The table lists the maximum atomic spin moment and outward shift of the neighbours of 14 magnesium vacancies, calculated at the PBEsol level with VASP 6.6.1.

```
crystal      crystal structure                                      defect  max. spin moment of an atom (μB)  mean outward shift of neighbours (Å)
Mg2SiO4                   Imma  Mg vacancy (site 2 of 3), cell of 27 atoms                             0.520                                   0.1
Mg2TiGeO6                   R3  Mg vacancy (site 2 of 2), cell of 39 atoms                             0.294                                   0.1
Mg2NCl                    R-3m                Mg vacancy, cell of 27 atoms                             0.300                                   0.2
Mg2FeH6                  Fm-3m                Mg vacancy, cell of 35 atoms                             0.548                                   0.0
MgZnO2                      Cm  Mg vacancy (site 1 of 2), cell of 35 atoms                             0.282                                   0.3
MgAl2O4                   Imma                Mg vacancy, cell of 27 atoms                             0.292                                   0.1
LiMgN                     Pnma                Mg vacancy, cell of 23 atoms                             0.262                                   0.0
Mg8SeS7                   P3m1  Mg vacancy (site 8 of 8), cell of 47 atoms                             0.274                                   0.1
CaMg14Mn                  Amm2  Mg vacancy (site 6 of 7), cell of 31 atoms                             3.719                                   0.0
Cs2Mg2I3Br3              P-6m2                Mg vacancy, cell of 29 atoms                             0.258                                   0.1
MgScGaO4                  Imma                Mg vacancy, cell of 27 atoms                             0.406                                   0.2
Mg2SiGeO6                   R3  Mg vacancy (site 2 of 2), cell of 39 atoms                             0.241                                   0.1
MgGeO3                     R-3                Mg vacancy, cell of 39 atoms                             0.243                                   0.1
MgSe               zinc blende                Mg vacancy, cell of 31 atoms                             0.231                                  −0.1
```

The maximum atomic spin moment ranges from 0.231 μB for the Mg vacancy in MgSe to 3.719 μB for the Mg vacancy in CaMg14Mn. No consistent trend connects the outward shift of the neighbours with the maximum atomic spin moment in the present data.